The shear modulus and volume per atom in this table rest on calculations with r2SCAN in the unnamed code and cover 10 crystals that contain copper.

```
crystal,shear modulus (GPa),volume per atom (Å³)
Cu5Ag3 (I4/mmm),44.3,13.714
AlCd2Cu5 (I4/mmm),44.7,13.890
AlCuPt2 (P3m1),72.8,14.192
TiCuAg (P3m1),25.9,15.364
ZrTiCu (P4/nmm),39.9,17.336
BaCu2S2 (I4/mmm),32.0,19.112
Ga3CuAs2Se2 (P-4m2),38.6,22.299
In4Cu4Te3SeS4 (P1),23.2,24.809
Ga2CuAgTe3Se (P1),22.7,27.485
In2CuSbSe2 (I-4m2),21.4,27.956
```

Of all entries, AlCuPt2 has the highest shear modulus (72.8 GPa) and In2CuSbSe2 the lowest shear modulus (21.4 GPa). The shear modulus and the volume per atom mostly run in opposite directions: a higher shear modulus usually comes with a smaller volume per atom. One exception involves AlCuPt2 and Cu5Ag3. The shear modulus of AlCuPt2 (72.8 GPa) exceeds that of Cu5Ag3 (44.3 GPa), while its volume per atom (14.192 Å³) is larger than that of Cu5Ag3 (13.714 Å³).